Band gaps in crystals of space group Pm that contain nitrogen, computed values

This table holds the band gaps of 11 crystals of space group Pm that contain nitrogen. The numbers come from PBEsol calculations run in CP2K 2026.2. The structures used here come from an earlier relaxation with PBE, which is another method. The mean atomic mass does not come from the calculations. You can get it from the formula alone.

```
crystal      mean atomic mass (u)  band gap (eV)
Hf2Ti3Mo3N8                    56          0.000
Y4Sc2AlInN8                    44          0.542
Ge5SnN8                        42          1.309
Si5PbN8                        33          1.701
HfSi2N4                        42          2.175
Si3Ge2SnN8                     33          2.369
ZrSi5N8                        25          2.468
HfSi4GeN8                      34          2.587
HfSi5N8                        31          2.751
Si4GeSnN8                      30          2.777
Si5GeN8                        23          3.896
```

Si5GeN8 has the largest band gap in the table, with 3.896 eV. Hf2Ti3Mo3N8 has the smallest band gap, with 0.000 eV. Compare the band gap and mean atomic mass columns. Mostly, where the band gap is larger, the mean atomic mass is lower. Compare HfSi5N8 (band gap 2.751 eV, mean atomic mass 31 u) with ZrSi5N8 (band gap 2.468 eV, mean atomic mass 25 u). HfSi5N8 has the larger band gap, yet the higher mean atomic mass. Split the table into two groups. The 8 crystals that contain silicon have a mean band gap of 2.591 eV. The rest have a mean of 0.617 eV.